Table of change in volume per atom and distance to the site's neighbours for point defects in crystals that contain gold

The change in volume per atom and distance to the site's neighbours shown here for 7 point defects in crystals that contain gold come from r2SCAN+rVV10 calculations run in VASP.

```json
[
  {"crystal": "Hf2Au", "crystal structure": "I4/mmm", "defect": "25% Nb", "change in volume (%)": -2.8, "mean distance to neighbours (Å)": 3.0374},
  {"crystal": "AuSn4", "crystal structure": "Ccce", "defect": "25% Ag", "change in volume (%)": 0.3, "mean distance to neighbours (Å)": 2.8930},
  {"crystal": "Au", "crystal structure": "hcp", "defect": "Pt-doped, cell of 36 atoms", "change in volume (%)": -0.4, "mean distance to neighbours (Å)": 2.8875},
  {"crystal": "ScAuSn", "crystal structure": "half-Heusler", "defect": "25% Y", "change in volume (%)": 2.8, "mean distance to neighbours (Å)": 2.8769},
  {"crystal": "Ti3Au", "crystal structure": "Pm-3n", "defect": "25% Ag", "change in volume (%)": 0.4, "mean distance to neighbours (Å)": 2.8514},
  {"crystal": "AuSb2", "crystal structure": "Pa-3", "defect": "12.5% Sn", "change in volume (%)": -0.6, "mean distance to neighbours (Å)": 2.7975},
  {"crystal": "CuAuSn2", "crystal structure": "R3", "defect": "Zn-doped, cell of 24 atoms", "change in volume (%)": -0.7, "mean distance to neighbours (Å)": 2.7395}
]
```

There is no clear link between change in volume per atom and distance to the site's neighbours among these crystals. The largest distance to the site's neighbours in the table belongs to Hf2Au with 25% Nb (3.0374 Å), the smallest to Zn-doped CuAuSn2 (2.7395 Å).